# Table: minimum optical phonon frequency and volume per atom for crystals of space group I-4m2 that contain tellurium

Below are 16 crystals of space group I-4m2 that contain tellurium with their minimum optical phonon frequency and volume per atom, each calculated in UPET using PET-OMAD-S.

| crystal | min. optical phonon at Γ (cm⁻¹) | volume per atom (Å³) |
|---|---|---|
| Zn3TeS2 | 57.87 | 21.9 |
| BeCd2Te2S | 46.89 | 26.7 |
| In2CuAsTe2 | 41.82 | 29.3 |
| MgCd2Te3 | 33.61 | 33.9 |
| Mg2Zn2CdTe5 | 33.18 | 31.3 |
| Cd5Te2SeS2 | 30.23 | 29.0 |
| Cd2HgTe2Se | 21.08 | 32.2 |
| Hg5TeSe4 | 11.45 | 30.0 |
| SnBiSbTe4 | −56.16 | 33.0 |
| PbBi2Te4 | −65.32 | 35.1 |
| In2GeTe4 | −70.18 | 29.5 |
| InGeSbTe4 | −75.49 | 29.9 |
| InGeBiTe4 | −84.56 | 30.7 |
| GeBi2Te4 | −86.27 | 32.3 |
| SnAs2Te4 | −105.61 | 28.9 |
| GeBiAsTe4 | −126.73 | 29.5 |

At the top in volume per atom stands PbBi2Te4 with 35.1 Å³, at the bottom Zn3TeS2 with 21.9 Å³. No clear trend links minimum optical phonon frequency to volume per atom in this table. A negative value in the table stands for an imaginary frequency. Any imaginary frequency shows that the structure is not stable in this form.